Point defects in crystals that contain tungsten: distance to the site's neighbours and change in volume per atom

Below are 9 point defects in crystals that contain tungsten with their distance to the site's neighbours and change in volume per atom. I computed every value in Quantum ESPRESSO at the rev-vdW-DF2 level.

```
crystal,crystal structure,defect,mean distance to neighbours (Å),change in volume (%)
TiWTe2Se2,P-6m2,25% P,2.4349,-1.998
WMoTeSe3,P3m1,"Cr-doped, cell of 24 atoms",2.4758,-0.852
TaWTeS3,P3m1,16.7% Cl,2.5363,-0.201
WMoTe4,P-6m2,"Sb-doped, cell of 24 atoms",2.7727,-1.020
W2Te2SeS,P3m1,12.5% Sb,2.7879,-0.761
NbWTe2Se2,P-6m2,25% Ta,2.7908,1.063
W4Te3S5,P3m1,11.1% Sb,2.7972,-0.594
NbWMo2Se8,Pmm2,"Sb-doped, cell of 24 atoms",2.8664,1.503
W3MoTe2Se6,P3m1,"Sb-doped, cell of 36 atoms",2.8894,2.185
```

I see a tendency for crystals with a larger change in volume per atom to have a larger distance to the site's neighbours too, with some exceptions. Against this tendency, the distance to the site's neighbours of TaWTeS3 with 16.7% Cl (2.5363 Å) is smaller than that of W2Te2SeS with 12.5% Sb (2.7879 Å), although TaWTeS3 with 16.7% Cl has a larger change in volume per atom (-0.201 % against -0.761 %). In this table Sb-doped W3MoTe2Se6 reaches the largest change in volume per atom, 2.185 %, while TiWTe2Se2 with 25% P has the smallest change in volume per atom, -1.998 %.